Computed values of the minimum optical phonon frequency, bulk modulus and band gap are given for 14 crystals that contain gallium. We used PBEsol within VASP 6.6.1.

```
crystal     structure  min. optical phonon at Γ (cm⁻¹)  bulk modulus (GPa)  band gap (eV)
GaInP2         P4/mmm                               45               89.27          0.000
TaGaRu2       Heusler                              164              265.76          0.000
AlGaIn2O6       P-6m2                               87              191.68          1.786
Ga2TeS         P4/mmm                             -128               65.32          0.000
Al2Ga3InN6       P31m                              132              182.98          2.085
GaBAs2           R-3m                               59               85.67          0.000
TiGa           P4/mmm                              202              128.33          0.000
Al5GaN6            R3                              199              200.15          3.689
AlGaCO           P3m1                              154              127.35          0.000
ScGa2InO6       P-3m1                               96              193.36          2.133
AlGaInSb3          Cm                               45               49.25          0.267
Y3GaP4          Pm-3m                              -91               85.72          0.000
AlGaSbN          Pmm2                               99               79.02          0.000
GaAl3As4        I-42m                               86               71.51          1.350
```

At 265.76 GPa, TaGaRu2 shows the highest bulk modulus of the set. AlGaInSb3 shows the lowest, with 49.25 GPa. We observe a positive trend between the bulk modulus and the minimum optical phonon frequency. Exceptions may occur. Compare GaInP2 with AlGaSbN. The bulk modulus is higher for GaInP2 (89.27 GPa against 79.02 GPa). The minimum optical phonon frequency is lower for GaInP2 (45 cm⁻¹ against 99 cm⁻¹). GaBAs2 and Y3GaP4 nearly match in bulk modulus (85.67 GPa against 85.72 GPa). In minimum optical phonon frequency they differ clearly (59 cm⁻¹ against -91 cm⁻¹).

Negative entries in the phonon table denote imaginary frequencies. An imaginary frequency indicates that the structure is not stable in this form.